Selected crystals of three elements: calculated maximum atomic spin moment, formation energy and volume per atom

The table lists the maximum atomic spin moment, formation energy and volume per atom of 13 crystals of three elements, calculated with PBE in VASP. Unlike the other columns, the mean atomic mass requires no calculation beyond the formula.

```json
[
  {"crystal": "NiAs2O6 (P-31m)", "max. spin moment of an atom (μB)": 1.6, "formation energy (eV/atom)": -1.06, "volume per atom (Å³)": 10.15, "mean atomic mass (u)": 33.84},
  {"crystal": "Ca2Fe6P5 (I4/mmm)", "max. spin moment of an atom (μB)": 0.5, "formation energy (eV/atom)": -0.72, "volume per atom (Å³)": 13.87, "mean atomic mass (u)": 43.85},
  {"crystal": "Hf3Co5B2 (P4/mbm)", "max. spin moment of an atom (μB)": 0.0, "formation energy (eV/atom)": -0.57, "volume per atom (Å³)": 12.18, "mean atomic mass (u)": 85.18},
  {"crystal": "Al4Ni15Sb (P4/mmm)", "max. spin moment of an atom (μB)": 0.0, "formation energy (eV/atom)": -0.37, "volume per atom (Å³)": 11.57, "mean atomic mass (u)": 55.50},
  {"crystal": "Zr2Fe4Ge5 (Ibam)", "max. spin moment of an atom (μB)": 2.2, "formation energy (eV/atom)": -0.32, "volume per atom (Å³)": 14.98, "mean atomic mass (u)": 69.91},
  {"crystal": "CoNi2As3 (Cmc2_1)", "max. spin moment of an atom (μB)": 0.0, "formation energy (eV/atom)": -0.29, "volume per atom (Å³)": 14.16, "mean atomic mass (u)": 66.85},
  {"crystal": "HfTaNi (Amm2)", "max. spin moment of an atom (μB)": 0.0, "formation energy (eV/atom)": -0.21, "volume per atom (Å³)": 17.01, "mean atomic mass (u)": 139.38},
  {"crystal": "FePtB2 (Amm2)", "max. spin moment of an atom (μB)": 1.4, "formation energy (eV/atom)": -0.10, "volume per atom (Å³)": 9.48, "mean atomic mass (u)": 68.14},
  {"crystal": "Sr3Al4Fe4 (I-43m)", "max. spin moment of an atom (μB)": 1.9, "formation energy (eV/atom)": -0.06, "volume per atom (Å³)": 21.33, "mean atomic mass (u)": 54.02},
  {"crystal": "LuTl4Ni (Cmcm)", "max. spin moment of an atom (μB)": 0.0, "formation energy (eV/atom)": 0.02, "volume per atom (Å³)": 25.54, "mean atomic mass (u)": 175.20},
  {"crystal": "TiVPb3 (Cmce)", "max. spin moment of an atom (μB)": 1.1, "formation energy (eV/atom)": 0.18, "volume per atom (Å³)": 22.64, "mean atomic mass (u)": 144.08},
  {"crystal": "Mn3Ag2Ge3 (Pn-3m)", "max. spin moment of an atom (μB)": 3.5, "formation energy (eV/atom)": 0.28, "volume per atom (Å³)": 16.03, "mean atomic mass (u)": 74.81},
  {"crystal": "LaMn4Cu (Amm2)", "max. spin moment of an atom (μB)": 3.4, "formation energy (eV/atom)": 0.30, "volume per atom (Å³)": 16.95, "mean atomic mass (u)": 70.37}
]
```

Crystals with a larger volume per atom tend to have a higher formation energy. Counter to this, Ca2Fe6P5 combines a larger volume per atom than FePtB2 (13.87 Å³ against 9.48 Å³) with a lower formation energy (−0.72 eV/atom against −0.10 eV/atom).

With PBE, volumes tend to come out slightly too large, and densities slightly too low.